Point defects in crystals that contain iron, with outward shift of the neighbours and maximum shift of a host atom

Listed: outward shift of the neighbours and maximum shift of a host atom of 9 point defects in crystals that contain iron, computed with EAM in LAMMPS.

| crystal | crystal structure | defect | mean outward shift of neighbours (Å) | max. shift of a host atom (Å) |
|---|---|---|---|---|
| FeCo8Ni3 | P-31m | Co-on-Ni antisite (site 2 of 2), cell of 36 atoms | 0.001 | 0.002 |
| Fe7Co6Ni | P2/m | Co-on-Fe antisite (site 2 of 4), cell of 28 atoms | -0.001 | 0.009 |
| Fe2CoNi4Pd | Pmmm | Ni-on-Fe antisite, cell of 32 atoms | 0.001 | 0.011 |
| Fe3Ni | Cu3Au type | Ni vacancy, cell of 31 atoms | -0.019 | 0.019 |
| FeCoNi6 | P4/mmm | Ni vacancy (next to 4 Co and 8 Ni), cell of 31 atoms | -0.030 | 0.034 |
| FeNiPt2 | P4/mmm | Pt vacancy, cell of 31 atoms | -0.065 | 0.077 |
| Fe6PdPt | P4/mmm | Pd vacancy, cell of 31 atoms | -0.052 | 0.082 |
| Fe2Ni | I4/mmm | Fe vacancy, −0.5% biaxial strain in the (001) plane, cell of 26 atoms | -0.047 | 0.177 |
| Fe4Co3Pd | Im-3m | Fe vacancy, cell of 31 atoms | -0.105 | 0.207 |

A larger maximum shift of a host atom mostly goes with a smaller outward shift of the neighbours here. Compare the Fe vacancy in Fe2Ni (maximum shift of a host atom 0.177 Å, outward shift of the neighbours -0.047 Å) with the Pt vacancy in FeNiPt2 (maximum shift of a host atom 0.077 Å, outward shift of the neighbours -0.065 Å). The Fe vacancy in Fe2Ni has the larger maximum shift of a host atom, yet the larger outward shift of the neighbours. The largest maximum shift of a host atom is found for the Fe vacancy in Fe4Co3Pd (0.207 Å), the smallest for the Co-on-Ni antisite in FeCo8Ni3 (0.002 Å).